# Calculated mean nearest-neighbour distance, lattice parameter c and c-axis phonon-limited hole mobility at 300 K of crystals of space group R-3m that contain selenium

Calculated mean nearest-neighbour distance, lattice parameter c and c-axis phonon-limited hole mobility at 300 K are tabulated for 6 crystals of space group R-3m that contain selenium. Calculations were done with r2SCAN in VASP 6.6.1. Mobilities combine HSE06 bands (VASP) with GGA electron–phonon couplings (Quantum ESPRESSO).

\begin{tabular}{lrrr}
\hline
crystal & mean nearest-neighbour distance (Å) & c (Å) & c-axis phonon-limited hole mobility at 300 K (cm²/(V s)) \\
\hline
Mg2SeS & 2.6484 & 18.4672 & 6 \\
LiInSe2 & 2.7745 & 19.4355 & 6 \\
Mg2TeSe & 2.8249 & 19.7943 & 7 \\
Ca2SeS & 2.8953 & 20.1870 & 25 \\
Ca2TeSe & 3.0512 & 21.4184 & 35 \\
Sr2TeSe & 3.2150 & 22.5521 & 24 \\
\hline
\end{tabular}

The c-axis phonon-limited hole mobility at 300 K goes up at some steps and down at others as one element moves down its group: Mg2TeSe 7 cm²/(V s), Ca2TeSe 35 cm²/(V s), Sr2TeSe 24 cm²/(V s). A larger mean nearest-neighbour distance mostly goes with a higher c-axis phonon-limited hole mobility at 300 K here. Compare Sr2TeSe (mean nearest-neighbour distance 3.2150 Å, c-axis phonon-limited hole mobility at 300 K 24 cm²/(V s)) with Ca2SeS (mean nearest-neighbour distance 2.8953 Å, c-axis phonon-limited hole mobility at 300 K 25 cm²/(V s)). Sr2TeSe has the larger mean nearest-neighbour distance, yet the lower c-axis phonon-limited hole mobility at 300 K.